## Volume per atom and density in crystals of space group C2/m

Calculations with PET-OMat-S in UPET give the volume per atom and density shown here. The set holds 15 crystals of space group C2/m. One column is different. The mean atomic mass comes from the formula, not from the calculations.

\begin{tabular}{lrrr}
\hline
crystal & volume per atom (Å³) & mean atomic mass (u) & density (g/cm³) \\
\hline
TiSi3O8 & 8.7 & 21.7 & 4.149 \\
Sc2O3 & 12.3 & 27.6 & 3.714 \\
LiCo3O6 & 10.1 & 28.0 & 4.591 \\
TiNbV2O8 & 11.1 & 30.9 & 4.628 \\
ScGaN2 & 10.8 & 35.7 & 5.506 \\
ZrO2 & 15.1 & 41.1 & 4.516 \\
Mg6TeSe5 & 21.9 & 55.7 & 4.227 \\
FeNi6 & 10.9 & 58.3 & 8.888 \\
CoNiCu & 11.1 & 60.4 & 8.999 \\
NiCu3 & 11.5 & 62.3 & 9.025 \\
FeSe4 & 20.1 & 74.3 & 6.131 \\
AlGa2Sb3 & 23.8 & 88.6 & 6.189 \\
HfW5N6 & 11.1 & 98.5 & 14.721 \\
SiGePb & 27.9 & 102.6 & 6.108 \\
Mn2Au5 & 17.0 & 156.4 & 15.242 \\
\hline
\end{tabular}

Compare the two ends. Mn2Au5 shows the highest density, 15.242 g/cm³. Sc2O3 shows the lowest density, 3.714 g/cm³. There is a tendency here. Crystals with a higher density mostly show a higher mean atomic mass too. One exception is CoNiCu compared with SiGePb. The density of CoNiCu is higher (8.999 g/cm³ against 6.108 g/cm³). Its mean atomic mass, 60.4 u, is still lower than the 102.6 u of SiGePb. Density depends on two things: mean atomic mass and volume per atom. The atoms of SiGePb are heavier than those of CoNiCu. They also take up more room, 27.9 Å³ against 11.1 Å³. That makes SiGePb the less dense crystal.